The mean nearest-neighbour distance, effective electron mass, band gap and density shown for these 10 crystals that contain antimony come from PBEsol calculations run in Quantum ESPRESSO. PBEsol usually gives band gaps below the measured values.

| crystal | structure | mean nearest-neighbour distance (Å) | electron mass (mₑ) | band gap (eV) | density (g/cm³) |
|---|---|---|---|---|---|
| InBSbP | R3m | 2.187 | 0.316 | 0.39 | 5.38 |
| InAlSb2 | F-43m | 2.709 | 0.037 | 0.48 | 5.05 |
| Mg6SbAs3 | Cm | 2.677 | 0.238 | 0.60 | 3.68 |
| Ca4SbAsO | I4mm | 2.598 | 0.231 | 1.04 | 3.74 |
| TaSbO5 | Pm | 1.918 | 0.474 | 1.26 | 6.61 |
| Ba2TaSbO6 | R-3 | 2.164 | 0.459 | 1.75 | 7.39 |
| B6Sb | R-3m | 1.810 | 0.219 | 2.04 | 4.33 |
| NbIn2SbO8 | P2 | 1.974 | 0.368 | 2.49 | 6.57 |
| SrTaSbO6 | F-43m | 2.057 | 0.370 | 2.93 | 6.61 |
| RbSbF6 | R-3 | 2.047 | 0.868 | 5.01 | 3.98 |

The mean nearest-neighbour distance mostly falls as the band gap rises across the table. One exception is SrTaSbO6. It has a larger band gap than TaSbO5, 2.93 eV against 1.26 eV, but a larger mean nearest-neighbour distance, 2.057 Å against 1.918 Å. Likewise, RbSbF6 does not follow the tendency relative to B6Sb. Its band gap is larger (5.01 eV against 2.04 eV), and its mean nearest-neighbour distance is nevertheless larger (2.047 Å against 1.810 Å). At 5.01 eV, the band gap of RbSbF6 is the largest in the table. That of InBSbP, at 0.39 eV, is the smallest.